Using SevenNet with SevenNet-0, we computed the formation energy, Young's modulus, Poisson's ratio and transverse speed of sound of 10 crystals that contain tin, and the table reports the results.

```
crystal                formation energy (eV/atom)  Young's modulus (GPa)  Poisson's ratio  transverse speed of sound (km/s)
VCr2Sn (Heusler)                           0.1013                  21.65           0.4803                               1.0
Zn2SnPbAs4 (Ama2)                         -0.1032                  33.91           0.3847                               1.5
ZnSnSbAs (I2_12_12_1)                     -0.1330                  35.26           0.3743                               1.5
CuAuSn2 (P-3m1)                           -0.1237                  41.09           0.4092                               1.2
TiSnS4 (Imma)                             -0.8445                  45.03           0.2930                               2.2
Si4GeSnO12 (C2)                           -2.3820                  66.66           0.1409                               3.0
SiSnPb2O6 (R-3)                           -1.6447                 155.13           0.3540                               2.5
SnO2 (Pbca)                               -1.6382                 164.22           0.3165                               3.1
Sn4Bi3SbO14 (R-3m)                        -1.4961                 172.56           0.3132                               2.9
SiGeSn2O8 (Pm)                            -1.8308                 265.10           0.2918                               4.1
```

The formation energy ranges from -2.3820 eV/atom for Si4GeSnO12 to 0.1013 eV/atom for VCr2Sn. The transverse speed of sound and the formation energy broadly move in opposite directions: a higher transverse speed of sound usually goes with a lower formation energy.

Compared with CuAuSn2, Zn2SnPbAs4 has a higher transverse speed of sound (1.5 km/s versus 1.2 km/s) but a formation energy that is higher (-0.1032 eV/atom versus -0.1237 eV/atom), contrary to the general tendency. Averaged over the 5 crystals that contain oxygen, the formation energy is -1.7984 eV/atom. For the remaining crystals, the average is -0.2206 eV/atom.